# Crystals that contain titanium: mean nearest-neighbour distance and density

This table holds calculated values of the mean nearest-neighbour distance and density for 13 crystals that contain titanium. The calculations were done in SIESTA at the vdW-DF-C09 level. The mean atomic mass is not a calculated result. It follows directly from the chemical formula.

\begin{tabular}{lrrr}
\hline
crystal & mean atomic mass (u) & mean nearest-neighbour distance (Å) & density (g/cm³) \\
\hline
TiSi3O8 (C2/m) & 21.7 & 1.80 & 4.2 \\
TiO2 (I4\_1/amd) & 26.6 & 1.93 & 3.9 \\
TiMoN2 (P-6m2) & 43.0 & 2.14 & 7.3 \\
TiBrN (Pmmn) & 47.3 & 2.19 & 4.5 \\
ZrTiSi2 (Pmn2\_1) & 48.8 & 2.54 & 5.0 \\
Ba2HfTiO6 (Fm-3m) & 59.7 & 2.17 & 7.3 \\
ZrTiPb2O6 (P4mm) & 64.9 & 2.09 & 8.0 \\
TiMnRh2 (Heusler) & 77.2 & 2.63 & 9.1 \\
Ti3Au (Pm-3n) & 85.1 & 2.60 & 8.8 \\
Ti4AlW2Sn (R-3m) & 88.1 & 2.72 & 9.0 \\
Hf3TiSe5S3 (P3m1) & 89.5 & 2.58 & 6.6 \\
TiTa (WC type) & 114.4 & 2.89 & 10.9 \\
TiAu (P4/nmm) & 122.4 & 2.70 & 12.3 \\
\hline
\end{tabular}

For the density, the two extremes are TiAu, at 12.3 g/cm³, and TiO2, at 3.9 g/cm³. Crystals with a higher density mostly have a higher mean atomic mass as well, although this is a tendency rather than a strict rule.

An exception appears with ZrTiPb2O6 and Hf3TiSe5S3. The mean atomic mass of ZrTiPb2O6 is lower (64.9 u, against 89.5 u for Hf3TiSe5S3), even though ZrTiPb2O6 has the higher density (8.0 g/cm³, against 6.6 g/cm³). At first sight it may seem odd that Hf3TiSe5S3 is less dense than ZrTiPb2O6 although its atoms are heavier. The explanation is that they take up more room, with a volume per atom of 22.69 Å³ against 13.41 Å³. Since density is mean atomic mass divided by volume per atom, this is the whole reason. The mean density is 5.8 g/cm³ among the 4 crystals that contain oxygen and 8.2 g/cm³ among the rest.